# Young's modulus and net spin moment per atom across crystals of space group P4/mmm

The table lists the Young's modulus and net spin moment per atom of 15 crystals of space group P4/mmm, calculated with PBE in the unnamed plane-wave code.

```
crystal,Young's modulus (GPa),net moment per atom (μB)
Ba2TiTaO6,253.3,0.017
Ba2MoGeO6,204.6,0.094
NbRuPb2O6,167.3,0.112
Al2CoPt,176.4,0.194
NiSnPF,70.9,0.194
Sr2ZrRuO6,212.7,0.205
Sr2ZrMnO6,246.6,0.300
CoSnPF,74.5,0.508
BaHfFe2O6,159.2,0.544
MnAl,206.8,1.173
AlFeCo2,254.4,1.223
GaFe2Co,169.4,1.528
ZnFe2Co,182.0,1.658
Fe2NiRu,121.5,1.700
BaEuO2,113.1,1.749
```

Across these crystals, Young's modulus and net spin moment per atom do not follow each other in any clear way. At 254.4 GPa, the Young's modulus of AlFeCo2 is the highest in the table. At 70.9 GPa, that of NiSnPF is the lowest.